The following values of the substitution energy and maximum gap near the Fermi level refer to 11 bismuth-doped crystals and were obtained from PBEsol calculations performed with VASP.

```json
[
  {"crystal": "K2PdCl4", "crystal structure": "P4/mmm", "defect": "Bi-doped, cell of 28 atoms", "substitution energy (eV)": -0.27, "max. gap near the Fermi level (eV)": 1.544},
  {"crystal": "Ag3SbS3", "crystal structure": "R3c", "defect": "Bi-doped, cell of 28 atoms", "substitution energy (eV)": -0.07, "max. gap near the Fermi level (eV)": 0.446},
  {"crystal": "RbGaSbH", "crystal structure": "P3m1", "defect": "Bi-doped, cell of 36 atoms", "substitution energy (eV)": 0.28, "max. gap near the Fermi level (eV)": 0.577},
  {"crystal": "Sb2Te2Se", "crystal structure": "–", "defect": "Bi-doped, sheet, cell of 35 atoms", "substitution energy (eV)": 0.76, "max. gap near the Fermi level (eV)": 0.748},
  {"crystal": "CsGeBr3", "crystal structure": "R3m", "defect": "Bi-doped, cell of 35 atoms", "substitution energy (eV)": 0.77, "max. gap near the Fermi level (eV)": 0.386},
  {"crystal": "Si3GeSn", "crystal structure": "Cm", "defect": "Bi-doped, cell of 30 atoms", "substitution energy (eV)": 1.09, "max. gap near the Fermi level (eV)": 0.312},
  {"crystal": "SiGe", "crystal structure": "zinc blende", "defect": "Bi-doped, cell of 54 atoms", "substitution energy (eV)": 1.39, "max. gap near the Fermi level (eV)": 0.264},
  {"crystal": "SnSiO4", "crystal structure": "C222_1", "defect": "Bi-doped, cell of 24 atoms", "substitution energy (eV)": 2.31, "max. gap near the Fermi level (eV)": 1.786},
  {"crystal": "MgTe", "crystal structure": "Imm2", "defect": "Bi-doped, +0.5% biaxial strain in the (110) plane, cell of 32 atoms", "substitution energy (eV)": 2.67, "max. gap near the Fermi level (eV)": 1.688},
  {"crystal": "SiSnC2", "crystal structure": "P3m1", "defect": "Bi-doped, cell of 36 atoms", "substitution energy (eV)": 2.74, "max. gap near the Fermi level (eV)": 0.659},
  {"crystal": "MnGeO3", "crystal structure": "R-3", "defect": "Bi-doped, cell of 40 atoms", "substitution energy (eV)": 2.82, "max. gap near the Fermi level (eV)": 0.820}
]
```

Among the crystals listed, Bi-doped MnGeO3 has the highest substitution energy, at 2.82 eV, and Bi-doped K2PdCl4 the lowest, at -0.27 eV. The substitution energy does not appear to follow the maximum gap near the Fermi level in any systematic way for the crystals listed here. The 3 crystals that contain antimony have a mean substitution energy of 0.32 eV, against 1.69 eV for the remaining entries.

All defects considered here are neutral. Their energies are given for exchange of atoms with the pure elements.